Maximum zone-centre phonon frequency without LO shift, Young's modulus and isotopically pure lattice thermal conductivity at 300 K of crystals of space group R3m that contain phosphorus from calculation

Using UPET, we computed the maximum zone-centre phonon frequency without LO shift, Young's modulus and isotopically pure lattice thermal conductivity at 300 K of 7 crystals of space group R3m that contain phosphorus at the PET-OMat-S level. The results are listed in the table. The mean atomic mass is determined by the composition and is therefore not an outcome of the calculations.

| crystal | mean atomic mass (u) | max. phonon at Γ, no LO shift (cm⁻¹) | Young's modulus (GPa) | lattice thermal conductivity at 300 K, single isotopes (W/(m K)) |
|---|---|---|---|---|
| In4SbAs2P | 95.2 | 288.4 | 57.60 | 7.5 |
| Ga4SbAs2P | 72.7 | 336.3 | 87.46 | 15.1 |
| In7As6P | 91.7 | 293.8 | 67.56 | 17.6 |
| Al7Sb2As2P3 | 48.2 | 432.2 | 91.03 | 19.2 |
| Ga3B2P5 | 38.6 | 747.3 | 157.01 | 28.1 |
| Al4As3P | 45.5 | 426.7 | 102.95 | 47.8 |
| B5SbAs3P | 43.2 | 749.9 | 254.30 | 212.7 |

The Young's modulus ranges from 57.60 GPa for In4SbAs2P to 254.30 GPa for B5SbAs3P. In general, the mean atomic mass decreases as the Young's modulus increases, so that a higher Young's modulus mostly goes with a lower mean atomic mass. This trend is not without exceptions. B5SbAs3P has a higher Young's modulus than Ga3B2P5 (254.30 GPa against 157.01 GPa), yet its mean atomic mass is higher (43.2 u against 38.6 u).